## Densities of states near the Fermi level of crystals that contain silver

Below are 14 crystals that contain silver with their densities of states near the Fermi level. The values come from MS2 calculations run in VASP 6.6.1. The crystal structures were relaxed beforehand with PBE. No calculation lies behind the mean atomic mass. It follows directly from the formula.

```
crystal	structure	mean atomic mass (u)	DOS within 0.2 eV of the Fermi level (states/eV per atom)
Ta3AgW4	Pm	173	0.71
InAgBi2	Immm	160	0.49
Ta2Ag	I4/mcm	157	0.77
AgPt	R-3m	151	0.41
Ag3Sn	Pmmn	111	0.29
AgPd	P3m1	107	0.74
Ni3Cu2AgBi2	Pmm2	104	0.61
Cu2AgSn	P4/mmm	88	0.30
NiAg	R-3m	83	0.57
Ni3Cu2AgSn2	Pmm2	81	0.57
Nb2Cu3Ag	R-3m	81	1.64
Nb2Co3Ag	R-3m	78	1.02
AlAg	R-3m	67	0.35
Al5CoAg2	P-3m1	51	0.39
```

The density of states near the Fermi level and the mean atomic mass show no clear relation in this table. Among these crystals, Nb2Cu3Ag has the highest density of states near the Fermi level (1.64 states/eV per atom) and Ag3Sn the lowest density of states near the Fermi level (0.29 states/eV per atom).